# Overview of ionisation energy, electron affinity and band gap for films with (010) faces

Here we collect 10 films with (010) faces and their ionisation energy, electron affinity and band gap. Every value was calculated with HSE03, using the unnamed code. We relaxed the structures with PBEsol first and then ran the calculations on them.

| crystal | crystal structure | film | ionisation energy (eV) | electron affinity (eV) | band gap (eV) |
|---|---|---|---|---|---|
| SnO2(010) | Pbca | 14.5 Å | 9.2 | 6.398 | 2.8 |
| SiGeO4(010) | Cmmm | 12.2 Å | 8.8 | 4.943 | 3.9 |
| Y2Hf2O7(010) | C2/m | 14.1 Å | 6.5 | 1.741 | 4.8 |
| AlInP2(010) | Pmc2_1 | 13.8 Å | 5.7 | 3.738 | 2.0 |
| Pb5Te2Se2S(010) | R3m | 8.8 Å | 4.9 | 3.556 | 1.4 |
| ZnCdO2(010) | Pmn2_1 | 18.3 Å | 6.1 | 5.455 | 0.6 |
| NbVO5(010) | Cm | 3.7 Å | 7.7 | 4.259 | 3.5 |
| Ta2O5(010) | Cmmm | 13.0 Å | 6.5 | 4.385 | 2.1 |
| Y2ScInN4(010) | C2/m | 8.4 Å | 3.8 | 2.674 | 1.1 |
| Sc2TiSiO7(010) | Cm | 8.7 Å | 7.3 | 1.871 | 5.4 |

The largest band gap in the table belongs to Sc2TiSiO7(010) (5.4 eV), the smallest band gap to ZnCdO2(010) (0.6 eV). There is a rough trend that the band gap is larger where the ionisation energy is higher. SnO2(010) and Y2Hf2O7(010) do not follow this. The ionisation energy of SnO2(010) is higher (9.2 eV versus 6.5 eV), but its band gap of 2.8 eV is smaller than the 4.8 eV of Y2Hf2O7(010). The mean band gap is 3.3 eV for the 7 crystals that contain oxygen and 1.5 eV for all other crystals in the table.